# Calculated maximum atomic spin moment and gap between filled and empty levels of point defects in crystals that contain barium

For 14 point defects in crystals that contain barium, the table gives maximum atomic spin moment and gap between filled and empty levels as calculated with HSE06 in VASP. Before these calculations, all structures had been relaxed with PBEsol.

```
crystal     crystal structure                                      defect  max. spin moment of an atom (μB)  gap between filled and empty levels (eV)
Ba4Ta2O9               P6_3/m  Ba vacancy (site 3 of 3), cell of 29 atoms                              0.27                                     0.828
Ba2H3NO6                P-62m                  Na-doped, cell of 24 atoms                              0.18                                     0.000
Ba5SrO6                  C2/m  Ba vacancy (site 1 of 3), cell of 23 atoms                              0.44                                     0.255
BaTiO3                   Amm2                  Gd-doped, cell of 40 atoms                              6.83                                     0.000
BaSnO3       cubic perovskite                                      25% Fe                              3.84                                     0.000
BaLiH3       cubic perovskite                 H vacancy, cell of 39 atoms                              0.03                                     0.758
BaZrO3       cubic perovskite                   V-doped, cell of 40 atoms                              0.97                                     2.910
BaO2                   I4/mmm                                       25% F                              0.71                                     2.469
BaZrS3                   Pnma                                    4.17% Cl                              0.17                                     0.000
Ba2SrTi3O9               Amm2                                     5.56% N                              0.55                                     2.147
BaSr2O3                 P-3m1                Sr vacancy, cell of 23 atoms                              0.27                                     0.087
BaTi2PbO6                Pmm2                                     16.7% N                              0.56                                     0.308
Ba2SiO4                  Pnma                   N-doped, cell of 28 atoms                              0.55                                     2.189
Ba2TaBiO6                 R-3                  Ag-doped, cell of 30 atoms                              0.08                                     0.000
```

No clear link between gap between filled and empty levels and maximum atomic spin moment appears in these data.